Calculated maximum shift of a host atom and density of states near the Fermi level, point defects in crystals that contain tantalum

The table below lists the maximum shift of a host atom and density of states near the Fermi level of 14 point defects in crystals that contain tantalum, all calculated with r2SCAN in VASP.

```
crystal	crystal structure	defect	max. shift of a host atom (Å)	DOS within 0.4 eV of the Fermi level (states/eV per atom)
Ta3NbC4	P-6m2	Ta-on-Nb antisite, cell of 32 atoms	0.02	0.38
TaRu3	Cu3Au type	Ru vacancy, cell of 31 atoms	0.03	1.04
HfTi2TaSi8	Pm	Hf-on-Ti antisite (site 2 of 2), cell of 24 atoms	0.06	0.33
TiTaAl6	P4/mmm	Al vacancy (next to 8 Al and 4 Ta), cell of 31 atoms	0.06	0.40
TaNbAl12Mo2	Pmmm	Al vacancy (site 1 of 6), cell of 31 atoms	0.06	0.18
TaCo2Ru	P4/mmm	Co vacancy, cell of 31 atoms	0.08	1.00
ZrTa2C3	P-3m1	C vacancy (site 3 of 4), cell of 35 atoms	0.09	0.29
TiTa3Nb2C3	Cm	Ta vacancy (site 3 of 3), cell of 26 atoms	0.11	0.50
TaNb3N4	Pmm2	Ta vacancy, cell of 31 atoms	0.13	0.24
ZrTaSi2	R-3m	Zr vacancy, cell of 27 atoms	0.17	0.49
Cs2TaBr6	Fm-3m	Ta vacancy, cell of 35 atoms	0.46	0.57
Ta	bcc	Ta interstitial, cell of 33 atoms	0.60	1.00
TiTaPb2O6	P4/mmm	Ti interstitial, cell of 31 atoms	0.69	0.33
TaNbC2	P-6	Ta vacancy (site 1 of 3), cell of 35 atoms	0.94	0.30
```

Comparing the density of states near the Fermi level with the maximum shift of a host atom gave no clear pattern for this set.